Below you will find 7 crystals that contain cobalt with their density, elastic constant C11, elastic constant C12 and formation energy, all of them computed with PBEsol in the unnamed plane-wave code.

```
crystal        structure  density (g/cm³)  C11 (GPa)  C12 (GPa)  formation energy (eV/atom)
Al2Co       antifluorite            4.259      203.6      85.79                     -0.2789
CoSi2           fluorite            5.100      262.0     160.75                     -0.5799
Al4CoNiRu2        I4/mmm            7.154      364.3      82.40                     -0.6487
TiAlCoRu           F-43m            7.622      391.9     129.42                     -0.7322
CoGe2           fluorite            7.768      192.3     114.31                     -0.2098
AlCoCuRu            P4mm            8.629      238.6     181.74                     -0.0741
CoCu           CsCl type            9.362      196.1     200.74                      0.2713
```

The elastic constant C11 ranges from 192.3 GPa for CoGe2 to 391.9 GPa for TiAlCoRu. Looking down the columns, the crystals with the higher formation energy usually have the lower elastic constant C11. Compare AlCoCuRu and Al2Co: the formation energy is higher for AlCoCuRu (-0.0741 eV/atom, against -0.2789 eV/atom), but the elastic constant C11 is higher (238.6 GPa, against 203.6 GPa). The 3 crystals that contain ruthenium have a mean elastic constant C11 of 331.6 GPa, the others one of 213.5 GPa.